# Table of density of states near the Fermi level and distance to the site's neighbours, point defects in crystals that contain titanium

Below are density of states near the Fermi level and distance to the site's neighbours of 13 point defects in crystals that contain titanium. The values come from r2SCAN calculations run in the unnamed plane-wave code.

| crystal | crystal structure | defect | DOS within 0.4 eV of the Fermi level (states/eV per atom) | mean distance to neighbours (Å) |
|---|---|---|---|---|
| Ti2Pd | I4/mmm | 5.56% Pt | 0.7 | 2.727 |
| Ti6AlInC2 | P4/mmm | Si-doped, cell of 40 atoms | 0.7 | 2.869 |
| TiW7 | P2/m | Zr-doped, cell of 32 atoms | 0.5 | 2.788 |
| TiNbS4 | Cmmm | Cl-doped, cell of 24 atoms | 0.4 | 2.747 |
| TiAlCu2 | Heusler | Zn-doped, cell of 32 atoms | 0.4 | 2.590 |
| Ti2WMoSi4 | Pmm2 | 12.5% Ge, +1.5% biaxial strain in the (001) plane | 0.4 | 2.786 |
| HfTi4N5 | R-3m | 5% O | 0.4 | 2.252 |
| Hf4Ti3N7 | R-3m | 14.3% O | 0.4 | 2.271 |
| Ti2GaC | P6_3/mmc | N-doped, cell of 32 atoms | 0.3 | 2.091 |
| HfTi2CN2 | I4/mmm | B-doped, cell of 30 atoms | 0.3 | 2.197 |
| Ti3AlC2 | P6_3/mmc | Zr-doped, cell of 48 atoms | 0.3 | 2.197 |
| Ba3TiTa2O9 | P-3m1 | Cl-doped, cell of 45 atoms | 0.3 | 2.408 |
| Hf4TiC5 | R-3m | Sc-doped, cell of 30 atoms | 0.2 | 2.329 |

The table shows a tendency for density of states near the Fermi level to follow distance to the site's neighbours. Crystals with a larger distance to the site's neighbours mostly have a higher density of states near the Fermi level. Cl-doped Ba3TiTa2O9 and HfTi4N5 with 5% O break the pattern. Distance to the site's neighbours: 2.408 Å for Cl-doped Ba3TiTa2O9, 2.252 Å for HfTi4N5 with 5% O. Density of states near the Fermi level: 0.3 states/eV per atom for Cl-doped Ba3TiTa2O9, 0.4 states/eV per atom for HfTi4N5 with 5% O, so the density of states near the Fermi level of Cl-doped Ba3TiTa2O9 is lower. Likewise, Sc-doped Hf4TiC5 does not follow the tendency when set against N-doped Ti2GaC. Its distance to the site's neighbours is larger (2.329 Å compared with 2.091 Å), and still its density of states near the Fermi level is lower (0.2 states/eV per atom compared with 0.3 states/eV per atom).